Crystals of space group P4/mmm, calculated mean nearest-neighbour distance, density and density of states near the Fermi level

The table below holds mean nearest-neighbour distance, density and density of states near the Fermi level for 8 crystals of space group P4/mmm. All values were calculated with LDA using GPAW.

| crystal | mean nearest-neighbour distance (Å) | density (g/cm³) | DOS within 0.2 eV of the Fermi level (states/eV per atom) |
|---|---|---|---|
| Ti2TaCo3 | 2.48 | 10.002 | 0.91 |
| HfIr | 2.80 | 18.600 | 0.75 |
| HfMoN2 | 2.18 | 12.058 | 0.61 |
| AlW | 2.68 | 11.819 | 0.53 |
| HgCdTe2 | 2.96 | 9.061 | 0.46 |
| Ba2HfNbO6 | 2.19 | 7.845 | 0.24 |
| Mg2PbBiBr3 | 2.90 | 5.761 | 0.15 |
| Cd2SeS | 2.72 | 6.891 | 0.14 |

Where the density is higher, the density of states near the Fermi level is mostly higher too. HfMoN2 vs Ti2TaCo3: the density of HfMoN2 is higher (12.058 g/cm³ vs 10.002 g/cm³), its density of states near the Fermi level lower (0.61 states/eV per atom vs 0.91 states/eV per atom). Contrary to the trend. Of all entries, Ti2TaCo3 has the highest density of states near the Fermi level and Cd2SeS the lowest (0.91 states/eV per atom and 0.14 states/eV per atom).